Comparison of distance to the site's neighbours and maximum gap near the Fermi level across scandium-doped crystals

Below are the distance to the site's neighbours and maximum gap near the Fermi level of 14 scandium-doped crystals. Every value was computed with PBE using Quantum ESPRESSO.

```
crystal    crystal structure                             defect  mean distance to neighbours (Å)  max. gap near the Fermi level (eV)
HfSi2SnO8              I-4m2         Sc-doped, cell of 48 atoms                             2.24                                2.79
CaSnO3      cubic perovskite         Sc-doped, cell of 40 atoms                             2.81                                1.36
Y2O3                    Ia-3         Sc-doped, cell of 40 atoms                             2.18                                4.11
NaYF4                   R-3m         Sc-doped, cell of 24 atoms                             2.20                                5.97
Al4GaInN6               P3m1         Sc-doped, cell of 48 atoms                             2.06                                1.36
BaZrO3      cubic perovskite         Sc-doped, cell of 40 atoms                             2.13                                3.26
Ba2ZrTiO6              Fm-3m         Sc-doped, cell of 40 atoms                             2.10                                2.35
TiSiC2                  P3m1         Sc-doped, cell of 36 atoms                             2.18                                0.73
TiGeO4               P-42_1m         Sc-doped, cell of 24 atoms                             2.08                                1.70
HfZn2O4               spinel         Sc-doped, cell of 28 atoms                             2.01                                2.68
Zr3HfO8                 Amm2         Sc-doped, cell of 24 atoms                             2.10                                4.12
Al3InN4                   Pm         Sc-doped, cell of 32 atoms                             2.07                                2.60
Ba2HfTiO6             P4/mmm         Sc-doped, cell of 40 atoms                             2.13                                2.36
WTe2                       –  Sc-doped, sheet, cell of 36 atoms                             2.87                                0.64
```

We see no consistent pattern between the maximum gap near the Fermi level and the distance to the site's neighbours among these entries. The maximum gap near the Fermi level ranges from 0.64 eV for Sc-doped WTe2 up to 5.97 eV for Sc-doped NaYF4.